**Point defects in crystals that contain hafnium, calculated maximum atomic spin moment and maximum gap near the Fermi level**

The table below lists the maximum atomic spin moment and maximum gap near the Fermi level of 9 point defects in crystals that contain hafnium, calculated at the r2SCAN+rVV10 level with VASP. The crystal structures were relaxed beforehand with r2SCAN.

| crystal | crystal structure | defect | max. spin moment of an atom (μB) | max. gap near the Fermi level (eV) |
|---|---|---|---|---|
| Mg2Hf3O8 | P6_3mc | Hf vacancy, cell of 25 atoms | 0.00 | 4.6 |
| HfO2 | P2_1/c | 12.5% N | 0.52 | 2.6 |
| HfTiO4 | I-4m2 | Hf vacancy, cell of 29 atoms | 1.15 | 2.4 |
| HfSn3O8 | C222 | 12.5% N | 0.63 | 1.9 |
| HfSi4C5 | I-4 | B-doped, cell of 40 atoms | 0.18 | 1.6 |
| Hf2N2O | I4/mmm | N interstitial, cell of 26 atoms | 0.44 | 1.2 |
| Hf3N4 | I-43d | N interstitial, cell of 29 atoms | 0.24 | 1.2 |
| HfVO4 | Pmn2_1 | Bi-doped, cell of 24 atoms | 1.02 | 0.6 |
| HfTi2Si3C6 | P31m | Ti vacancy, cell of 35 atoms | 0.30 | 0.4 |

No clear trend links maximum atomic spin moment with maximum gap near the Fermi level across these crystals. Averaged over the 6 crystals that contain oxygen, the maximum gap near the Fermi level is 2.2 eV. For the others the mean is 1.1 eV.